# Densities of states near the Fermi level for a set of crystals of four elements

The densities of states near the Fermi level in the following table were computed in VASP with TPSS, for 10 crystals of four elements. I should mention that the geometries were relaxed with PBEsol before these calculations were done. The mean atomic mass column does not come from the calculations but from the chemical formula.

```
crystal	mean atomic mass (u)	DOS within 0.2 eV of the Fermi level (states/eV per atom)
Mg2CdCu3P4 (P-42m)	47.6	0.493
NbAlSe2O2 (Cmmm)	51.6	0.380
CoRuWMo (Pmmm)	109.9	0.800
InAuTeSe (R3m)	129.6	0.129
Si3Ge2SnC2 (Pmm2)	46.5	0.218
ScGaGeSe4 (I-4m2)	71.9	0.257
La2FeRuSi2 (P-4m2)	81.8	0.803
ScTaGeO (P-6m2)	78.6	0.746
GaAuTeSe (R3m)	118.3	0.180
ZnCr4SiC2 (P-6m2)	40.7	0.660
```

Comparing the density of states near the Fermi level with the mean atomic mass, there is no clear relation between them for this set of crystals.

Some of these crystals exist only on paper, and calculations like these don't show which of them can actually be made.